## Table of calculated bulk modulus, longitudinal speed of sound and shear modulus for crystals that contain arsenic

For 17 crystals that contain arsenic, the bulk modulus, longitudinal speed of sound and shear modulus were calculated with PBEsol using VASP. The results are collected in the following table.

<table>
<tr><th>crystal</th><th>structure</th><th>bulk modulus (GPa)</th><th>longitudinal speed of sound (km/s)</th><th>shear modulus (GPa)</th></tr>
<tr><td>B4SbAs3</td><td>P-43m</td><td>129</td><td>7.120</td><td>113</td></tr>
<tr><td>B2SbAs</td><td>P-4m2</td><td>120</td><td>6.659</td><td>102</td></tr>
<tr><td>GaB3As4</td><td>P-43m</td><td>115</td><td>6.648</td><td>90</td></tr>
<tr><td>VAs</td><td>NiAs type</td><td>158</td><td>6.247</td><td>90</td></tr>
<tr><td>NiAsS</td><td>P2_13</td><td>130</td><td>5.952</td><td>68</td></tr>
<tr><td>Sc2AsSe</td><td>R-3m</td><td>90</td><td>5.692</td><td>57</td></tr>
<tr><td>KLi2AsO4</td><td>I-42m</td><td>58</td><td>5.615</td><td>33</td></tr>
<tr><td>Al3InAs4</td><td>Pm</td><td>68</td><td>5.165</td><td>35</td></tr>
<tr><td>Ga2BSbAs2</td><td>I-4m2</td><td>76</td><td>4.889</td><td>42</td></tr>
<tr><td>AlGa2InAs4</td><td>P-4m2</td><td>66</td><td>4.803</td><td>37</td></tr>
<tr><td>AlIn4As2P3</td><td>R3m</td><td>65</td><td>4.738</td><td>32</td></tr>
<tr><td>Al2GaInSb2As2</td><td>Pmm2</td><td>57</td><td>4.502</td><td>31</td></tr>
<tr><td>Y4AsPSe3</td><td>P-6m2</td><td>59</td><td>4.009</td><td>14</td></tr>
<tr><td>AlGaIn2Sb3As</td><td>Amm2</td><td>50</td><td>3.970</td><td>25</td></tr>
<tr><td>Y4Bi3As</td><td>Pm-3m</td><td>64</td><td>3.879</td><td>38</td></tr>
<tr><td>AlIn3Sb3As</td><td>R3m</td><td>47</td><td>3.780</td><td>22</td></tr>
<tr><td>LiIn3As2Se2</td><td>P-4m2</td><td>42</td><td>3.650</td><td>19</td></tr>
</table>

The longitudinal speed of sound ranges from 3.650 km/s for LiIn3As2Se2 to 7.120 km/s for B4SbAs3. As a rule, the crystals whose longitudinal speed of sound is higher are also those whose bulk modulus is higher. The tendency is not without exceptions. The tendency does not hold for KLi2AsO4 and AlGa2InAs4: with 5.615 km/s the longitudinal speed of sound of KLi2AsO4 is higher than the 4.803 km/s of AlGa2InAs4, while the bulk modulus of KLi2AsO4, 58 GPa, is lower than that of AlGa2InAs4, 66 GPa. For the 4 crystals that contain boron, the longitudinal speed of sound averages 6.329 km/s. The corresponding figure for the other crystals is 4.769 km/s.